The mean nearest-neighbour distance and minimum optical phonon frequency shown for these 8 crystals that contain oxygen are calculated values, obtained with PET-OMAD-S in UPET. Unlike the other columns, the mean atomic mass comes straight from the formula rather than from the calculations.

| crystal | mean nearest-neighbour distance (Å) | mean atomic mass (u) | min. optical phonon at Γ (cm⁻¹) |
|---|---|---|---|
| Ta3VO10 (Pm) | 1.8540 | 53.84 | -571.16 |
| ReW2TeO12 (Pmmm) | 1.8792 | 54.59 | -210.82 |
| BaCaTi2O6 (Fm-3m) | 2.1181 | 36.91 | -142.55 |
| TaNbSb2O10 (Pm) | 1.9195 | 48.38 | -74.52 |
| ReW3O12 (Im-3m) | 1.8841 | 58.11 | -48.40 |
| Sr2ZrO4 (I4/mmm) | 2.1550 | 47.21 | -41.58 |
| Na2MoSnO6 (R-3) | 2.0139 | 35.66 | 59.80 |
| Ca3PbO (Pm-3m) | 2.5972 | 68.69 | 103.62 |

As a rule, though not without exceptions, the mean nearest-neighbour distance is larger where the minimum optical phonon frequency is higher. The rule does not hold for every pair. ReW3O12 has a higher minimum optical phonon frequency than BaCaTi2O6 (-48.40 cm⁻¹ against -142.55 cm⁻¹), yet a smaller mean nearest-neighbour distance (1.8841 Å against 2.1181 Å). The highest minimum optical phonon frequency in the table belongs to Ca3PbO, at 103.62 cm⁻¹, and the lowest minimum optical phonon frequency to Ta3VO10, at -571.16 cm⁻¹.

In the table, negative phonon frequencies stand for imaginary ones. An imaginary frequency means the structure is not stable in this form.